# Results for crystals of space group P2_1/m that contain nitrogen: effective hole mass, effective electron mass and mean nearest-neighbour distance

Listed here are effective hole mass, effective electron mass and mean nearest-neighbour distance for 9 crystals of space group P2_1/m that contain nitrogen. They were obtained from calculations with VASP at the PBEsol level.

| crystal | hole mass (mₑ) | electron mass (mₑ) | mean nearest-neighbour distance (Å) |
|---|---|---|---|
| Sc3GaN4 | 0.524 | 0.3 | 2.1815 |
| Sc3InN4 | 0.550 | 0.4 | 2.2264 |
| Sc3BN4 | 0.756 | 0.5 | 1.8740 |
| YInN2 | 0.801 | 0.1 | 2.3261 |
| BaCSIN | 0.926 | 1.1 | 2.0684 |
| Si2GeN4 | 1.118 | 0.4 | 1.7487 |
| Si2SnN4 | 1.286 | 0.4 | 1.7721 |
| HfSiGeN4 | 1.574 | 0.6 | 1.8155 |
| SiSn2N4 | 1.668 | 0.2 | 1.8611 |

Crystals with a larger effective hole mass tend to have a smaller mean nearest-neighbour distance, though not in every case. SiSn2N4 and Si2GeN4 do not follow this tendency. SiSn2N4 has the larger effective hole mass (1.668 mₑ against 1.118 mₑ), but its mean nearest-neighbour distance (1.8611 Å) is larger than that of Si2GeN4 (1.7487 Å). The largest mean nearest-neighbour distance in the table belongs to YInN2 (2.3261 Å), the smallest to Si2GeN4 (1.7487 Å).